The following entries cover 8 crystals that contain strontium. Their density and volume per atom are calculated values, obtained with PBE in CP2K 2026.2. The mean atomic mass requires no calculation beyond the formula itself.

```
crystal              mean atomic mass (u)  density (g/cm³)  volume per atom (Å³)
SrPb (P4/mmm)                       147.4              6.8                 35.88
SrHfBi2Sb4 (P4/mmm)                 146.4              8.5                 28.76
Ba6Sr6Pb4S3O (Fmm2)                 114.5              4.8                 39.23
BaSrCuTeO2 (P4/mmm)                  74.7              5.7                 21.80
Sr2HfRuO6 (P4/mmm)                   55.1              6.9                 13.29
SrTi2PbO6 (P4/mmm)                   48.7              6.5                 12.45
SrSb2O6 (P-31m)                      47.5              5.0                 15.63
SrCa3O4 (C2/m)                       34.0              3.8                 15.04
```

- On the whole, the volume per atom is larger where the mean atomic mass is higher.
- The tendency does not hold for Sr2HfRuO6 and SrSb2O6. With a mean atomic mass of 55.1 u, Sr2HfRuO6 exceeds SrSb2O6 (47.5 u), while its volume per atom of 13.29 Å³ is smaller than the 15.63 Å³ of SrSb2O6.
- Another exception concerns SrTi2PbO6 and SrCa3O4. Of the two, SrTi2PbO6 has the higher mean atomic mass, 48.7 u as opposed to 34.0 u, whereas its volume per atom is smaller: 12.45 Å³ for SrTi2PbO6 and 15.04 Å³ for SrCa3O4.
- Crystals that contain lead, 3 in number, show a mean volume per atom of 29.19 Å³, compared with 18.90 Å³ for the rest.

Densities from PBE are usually slightly too low, as the volumes it gives are a little larger than measured.